This table holds density and lattice parameter c for 7 crystals of the CdI2 type, all calculated in SevenNet 0.13.0 at the SevenNet-l3i5+D3(BJ) level.

| crystal | density (g/cm³) | c (Å) |
|---|---|---|
| PtO2 | 10.6 | 4.1392 |
| PtS2 | 8.1 | 4.8108 |
| ZrSe2 | 5.6 | 6.1029 |
| HfO2 | 8.5 | 4.5836 |
| HfS2 | 6.2 | 5.7810 |
| HfSe2 | 7.6 | 6.1382 |
| PbI2 | 6.1 | 6.9918 |

Of all entries, PbI2 shows the largest lattice parameter c (6.9918 Å) and PtO2 the smallest (4.1392 Å). Crystals with a larger lattice parameter c mostly have a lower density. HfSe2 and ZrSe2 break the pattern. Lattice parameter c: 6.1382 Å for HfSe2, 6.1029 Å for ZrSe2. Density: 7.6 g/cm³ for HfSe2, 5.6 g/cm³ for ZrSe2, so the density of HfSe2 is higher. Replacing one element by the next heavier one in its group raises lattice parameter c each time: HfO2 4.5836 Å, HfS2 5.7810 Å, HfSe2 6.1382 Å.